Results for crystals of the CsCl type: lattice parameter a and formation energy

This table contains lattice parameter a and formation energy of 10 crystals of the CsCl type. The values come from PET-OMat-S calculations run in UPET.

```
crystal,a (Å),formation energy (eV/atom)
TiRu,3.081,-0.75
ScRu,3.211,-0.50
BeNi,2.603,-0.49
ZrCu,3.265,-0.12
ZnIr,3.035,-0.12
TaW,3.245,-0.09
VW,3.084,-0.07
NbW,3.247,-0.01
ZnAl,3.189,0.12
CuRh,2.970,0.16
```

No clear relation between formation energy and lattice parameter a is seen in this table. The series VW 3.084 Å, NbW 3.247 Å, TaW 3.245 Å shows no steady trend in lattice parameter a, although only one element changes down its group. The lattice parameter a ranges from 2.603 Å for BeNi to 3.265 Å for ZrCu.